Table of longitudinal speed of sound and mean nearest-neighbour distance for crystals of space group P-3m1

The longitudinal speed of sound and mean nearest-neighbour distance given here for 11 crystals of space group P-3m1 are results of SevenNet-0 calculations carried out with SevenNet.

| crystal | longitudinal speed of sound (km/s) | mean nearest-neighbour distance (Å) |
|---|---|---|
| NbAl4C4 | 8.61 | 2.0279 |
| NiRu2 | 5.51 | 2.6103 |
| Hf2GeO6 | 5.93 | 2.0941 |
| Sc9In2SnB3 | 4.69 | 2.5311 |
| Zr6C5N | 7.98 | 2.3366 |
| CoNiP2 | 6.48 | 2.2800 |
| Cu5Au3Sn8 | 3.22 | 2.6872 |
| Ce2GdO3 | 5.26 | 2.4674 |
| Ba3TiTa2O9 | 5.83 | 2.2068 |
| Hf2NbCN2 | 6.12 | 2.2704 |
| Nb8C7N | 7.34 | 2.2316 |

- The longitudinal speed of sound ranges from 3.22 km/s for Cu5Au3Sn8 to 8.61 km/s for NbAl4C4.
- A tendency is seen for the mean nearest-neighbour distance to be smaller in crystals whose longitudinal speed of sound is higher.
- This does not hold for Zr6C5N and Hf2GeO6. The longitudinal speed of sound of Zr6C5N is higher, 7.98 km/s against 5.93 km/s, while its mean nearest-neighbour distance is larger, 2.3366 Å against 2.0941 Å.
- The 4 crystals that contain carbon have a mean longitudinal speed of sound of 7.51 km/s, the others one of 5.27 km/s.